**Calculated effective hole mass and basal-plane lattice thermal conductivity at 300 K of crystals of space group R3m**

For this exercise I calculated the effective hole mass and basal-plane lattice thermal conductivity at 300 K of 8 crystals of space group R3m with r2SCAN, running the unnamed code, and collected the results in the table below. The mean atomic mass column is taken from the formula, not from the calculations.

<table>
<tr><th>crystal</th><th>hole mass (mₑ)</th><th>mean atomic mass (u)</th><th>basal-plane lattice thermal conductivity at 300 K (W/(m K))</th></tr>
<tr><td>B5SbAs3P</td><td>0.3</td><td>43.16</td><td>299.47</td></tr>
<tr><td>Al2In3N5</td><td>0.4</td><td>46.85</td><td>60.14</td></tr>
<tr><td>Ga4In3P7</td><td>0.2</td><td>60.01</td><td>39.85</td></tr>
<tr><td>GaIn6P7</td><td>0.2</td><td>69.68</td><td>38.54</td></tr>
<tr><td>Al3GaInAs5</td><td>0.2</td><td>64.01</td><td>30.64</td></tr>
<tr><td>Al2In3As5</td><td>0.1</td><td>77.30</td><td>21.11</td></tr>
<tr><td>Al4CdAs4Te</td><td>0.4</td><td>64.76</td><td>16.25</td></tr>
<tr><td>Sc3GaInN5</td><td>0.6</td><td>38.94</td><td>8.30</td></tr>
</table>

I see a tendency for mean atomic mass and effective hole mass to move in opposite directions, with some exceptions. Not every pair fits. The effective hole mass of Al4CdAs4Te is larger than that of Ga4In3P7 (0.4 mₑ against 0.2 mₑ), although the mean atomic mass of Al4CdAs4Te is higher (64.76 u against 60.01 u). No crystal in the table has an effective hole mass above that of Sc3GaInN5 (0.6 mₑ) or below that of Al2In3As5 (0.1 mₑ).